The table below lists the lattice parameter a, band gap and effective electron mass of 13 crystals of space group Fm-3m, calculated with AM05 in SIESTA. The mean atomic mass is listed for reference and follows from the formula, not from any calculation.

```
crystal     mean atomic mass (u)   a (Å)  band gap (eV)  electron mass (mₑ)
NaPF6                       21.0   7.853           7.17                0.70
NaAsF6                      26.5   8.136           4.67                1.01
NaSbF6                      32.3   8.424           4.44                1.01
Ba2TaAlO6                   57.9   7.970           3.56                0.80
RbKCd2F6                    46.3   8.881           3.17                0.44
Rb2TeCl6                    56.8  10.514           2.49                0.64
TiSnPb2O6                   67.7   8.044           2.49                0.30
Rb2SnCl6                    55.8  10.308           2.30                0.55
Ba2ZrTiO6                   51.0   8.161           2.30                0.57
RbLiTa2O6                   55.0   7.956           2.06                0.38
K2TaSbO6                    47.7   8.006           1.91                0.34
NaNF6                       18.9   7.711           1.56                1.36
CsRbCd2Br6                  92.3  11.098           0.53                0.13
```

The effective electron mass ranges from 0.13 mₑ for CsRbCd2Br6 to 1.36 mₑ for NaNF6. As a rule, the effective electron mass tends to be smaller where the mean atomic mass is higher. An example that does not fit is Ba2TaAlO6, whose mean atomic mass (57.9 u) is higher than that of RbKCd2F6 (46.3 u), although its effective electron mass (0.80 mₑ) is larger than that of RbKCd2F6 (0.44 mₑ). The mean effective electron mass is 1.02 mₑ among the 4 crystals that contain sodium and 0.46 mₑ among all others.

With AM05, calculated band gaps usually come out smaller than measured values. These results say nothing about whether every crystal listed can actually be made. Some of them exist only on paper.